## Debye temperature and shear modulus in crystals of two elements

This table gives Debye temperature and shear modulus for 9 crystals of two elements, all values calculated with PBEsol in GPAW.

```
crystal   structure  elastic Debye temperature (K)  shear modulus (GPa)
FeAs2          Pnnm                         534.91                  123
NiPt         P4/mmm                         358.72                  104
Ti3Ga        I4/mmm                         457.68                   67
LiPd7         Fm-3m                         323.80                   60
Si5Sn        P2_1/m                         469.09                   52
YRh       CsCl type                         265.93                   37
ZrHg3    Cu3Au type                         186.99                   33
HgS       rock salt                         185.94                   22
HgTe      NiAs type                         127.40                   13
```

- The shear modulus ranges from 13 GPa for HgTe to 123 GPa for FeAs2.
- In most cases the shear modulus is higher where the Debye temperature is higher.
- The tendency does not hold for Si5Sn and NiPt: the Debye temperature of Si5Sn is higher (469.09 K against 358.72 K), while its shear modulus is lower (52 GPa against 104 GPa).
- Averaged over the 3 crystals that contain mercury, the shear modulus is 23 GPa, compared with 74 GPa for the rest.